The table lists the surface energy and mean nearest-neighbour distance of 11 films with (100) faces. All values were calculated with PET-OMAD-S+D3(BJ) in UPET.

| crystal | crystal structure | film | surface energy (J/m²) | mean nearest-neighbour distance (Å) |
|---|---|---|---|---|
| ZnCdHgTe3(100) | Imm2 | 9.0 Å | 0.5 | 2.67 |
| Sr2MgB2S6(100) | C2/m | 4.8 Å | 0.8 | 2.08 |
| Mg4CdS5(100) | I-4m2 | 6.0 Å | 0.8 | 2.39 |
| GaAlSb2(100) | P-4m2 | 15.2 Å | 0.8 | 2.62 |
| Sr2Ca2SiGe(100) | Pmn2_1 | 7.4 Å | 1.0 | 2.93 |
| AlGa2P3(100) | I-4m2 | 3.9 Å | 1.0 | 2.29 |
| Na3VO4(100) | I-42m | 12.5 Å | 1.1 | 1.90 |
| IrSbTe(100) | Pca2_1 | 6.4 Å | 1.6 | 2.58 |
| ScGaN2(100) | Pmn2_1 | 10.0 Å | 1.9 | 1.93 |
| AlB2N3(100) | Imm2 | 8.2 Å | 2.3 | 1.57 |
| GaAlN2(100) | Pmn2_1 | 9.5 Å | 2.5 | 1.86 |

GaAlN2(100) has the highest surface energy in the table, at 2.5 J/m². ZnCdHgTe3(100) has the lowest, at 0.5 J/m². A higher surface energy usually goes with a smaller mean nearest-neighbour distance here. This is a tendency, not a strict rule. IrSbTe(100) and Sr2MgB2S6(100) do not fit the tendency. The surface energy is 1.6 J/m² for IrSbTe(100) and 0.8 J/m² for Sr2MgB2S6(100). The mean nearest-neighbour distance is 2.58 Å for IrSbTe(100) and 2.08 Å for Sr2MgB2S6(100), so the mean nearest-neighbour distance of IrSbTe(100) is larger. The mean surface energy is 2.2 J/m² for the 3 crystals that contain nitrogen. It is 1.0 J/m² for the remaining ones.